The following table gives the minimum optical phonon frequency, density and maximum zone-centre phonon frequency without LO shift of 13 crystals of space group P4/mmm, as calculated in UPET with PET-OMat-S. No calculation was needed for the mean atomic mass, since it follows from the formula.

| crystal | mean atomic mass (u) | min. optical phonon at Γ (cm⁻¹) | density (g/cm³) | max. phonon at Γ, no LO shift (cm⁻¹) |
|---|---|---|---|---|
| Na4BN2Cl | 21 | 83 | 1.3 | 1603.55 |
| SrLi2CdH6 | 22 | -174 | 3.7 | 1512.82 |
| Al7In | 38 | 78 | 3.5 | 287.51 |
| Sc6AlGaC2 | 39 | 120 | 3.6 | 563.48 |
| MoTe3O12 | 42 | -200 | 5.0 | 923.45 |
| BaNa2IN | 65 | 47 | 3.9 | 259.35 |
| BaZrGa6 | 81 | -67 | 6.3 | 174.26 |
| CoPd | 83 | 158 | 10.3 | 212.24 |
| Fe2NiIr | 91 | 77 | 12.0 | 248.79 |
| Zn2FeW | 93 | 88 | 10.9 | 238.46 |
| Re6SiGeC2 | 124 | -142 | 15.2 | 816.07 |
| PbSb | 164 | -26 | 8.5 | 81.82 |
| TaNbPt6 | 181 | 75 | 18.8 | 186.02 |

At the upper end of the maximum zone-centre phonon frequency without LO shift values is Na4BN2Cl, with 1603.55 cm⁻¹. At the lower end is PbSb, with 81.82 cm⁻¹. The maximum zone-centre phonon frequency without LO shift and the mean atomic mass mostly move in opposite directions. A crystal with a higher maximum zone-centre phonon frequency without LO shift usually has a lower mean atomic mass. One exception: Re6SiGeC2 has a higher maximum zone-centre phonon frequency without LO shift than BaZrGa6 (816.07 cm⁻¹ against 174.26 cm⁻¹), while the mean atomic mass of Re6SiGeC2 is higher (124 u against 81 u). The same departure from the tendency is seen for MoTe3O12 relative to Al7In. MoTe3O12 has a higher maximum zone-centre phonon frequency without LO shift, 923.45 cm⁻¹ as opposed to 287.51 cm⁻¹. Its mean atomic mass is nevertheless higher, at 42 u compared with 38 u for Al7In.

In the phonon table, a negative frequency stands for an imaginary frequency. Where one appears, the structure is not stable in this form.